**Chlorine-doped crystals that contain tellurium: maximum gap near the Fermi level and substitution energy**

Using GPAW, the maximum gap near the Fermi level and substitution energy were calculated at the r2SCAN level for 6 chlorine-doped crystals that contain tellurium, and the values are summarised in the following table.

```
crystal,crystal structure,defect,max. gap near the Fermi level (eV),substitution energy (eV)
Sb4Te3Se3,–,"Cl-doped, sheet, cell of 20 atoms",0.36,-0.2
Cd4Te3S,Pmm2,"Cl-doped, cell of 32 atoms",0.89,0.7
Zn6TeSe3S2,Pm,"Cl-doped, cell of 24 atoms",1.10,1.4
Zn2TeSe,P-4m2,"Cl-doped, cell of 32 atoms",1.44,1.4
Ga7Te10,R32,"Cl-doped, cell of 34 atoms",1.03,-0.1
Pb3TeS2,P-3m1,"Cl-doped, cell of 24 atoms",0.23,-0.5
```

A higher substitution energy is, on the whole, accompanied by a larger maximum gap near the Fermi level. This tendency is not without exceptions. Cl-doped Cd4Te3S has a higher substitution energy than Cl-doped Ga7Te10 (0.7 eV against -0.1 eV), yet its maximum gap near the Fermi level is smaller (0.89 eV against 1.03 eV).

The defects are neutral, and their energies are for atoms exchanged with the pure elements.